Below you will find 16 crystals of two elements. Their density and mean nearest-neighbour distance were calculated with r2SCAN+rVV10, and the unnamed code was the program used. The column with the mean atomic mass is worked out from the formula and is not an output of the calculations.

| crystal | structure | density (g/cm³) | mean nearest-neighbour distance (Å) | mean atomic mass (u) |
|---|---|---|---|---|
| LiF | rock salt | 2.745 | 1.99 | 13 |
| TiO2 | Fd-3m | 1.830 | 1.81 | 27 |
| CuO2 | Cmcm | 5.605 | 1.84 | 32 |
| Nb2O5 | I4/mmm | 3.360 | 1.91 | 38 |
| Ga3O4 | Fd-3m | 5.982 | 2.02 | 39 |
| Si4Sn | R3m | 3.385 | 2.39 | 46 |
| Ga2S3 | R-3 | 4.234 | 2.41 | 47 |
| Ge7Sn | P3m1 | 5.412 | 2.47 | 78 |
| Nb3Ga | Pm-3n | 8.478 | 2.65 | 87 |
| CaI2 | CdI2 type | 4.047 | 3.13 | 98 |
| CrTe2 | CdI2 type | 6.533 | 2.70 | 102 |
| BiBr3 | P2_1/c | 5.279 | 2.87 | 112 |
| AgAu | P4/mmm | 14.885 | 2.86 | 152 |
| PbI2 | CdI2 type | 6.027 | 3.24 | 154 |
| Bi2Te3 | R-3m | 7.608 | 3.10 | 160 |
| ZnBi2 | I4/mmm | 9.967 | 3.01 | 161 |

One trend stands out: when the density is higher, the mean atomic mass is in most cases higher too. Looking closely, Ga3O4 and CaI2 do not fit the pattern. The density is 5.982 g/cm³ for Ga3O4 and 4.047 g/cm³ for CaI2, while the mean atomic mass is 39 u for Ga3O4 and 98 u for CaI2, so the mean atomic mass of Ga3O4 is lower. Compare the volumes per atom: 40.2 Å³ for CaI2 and 10.8 Å³ for Ga3O4. This explains why CaI2 is the less dense crystal even though its atoms are heavier, because density is mean atomic mass divided by volume per atom.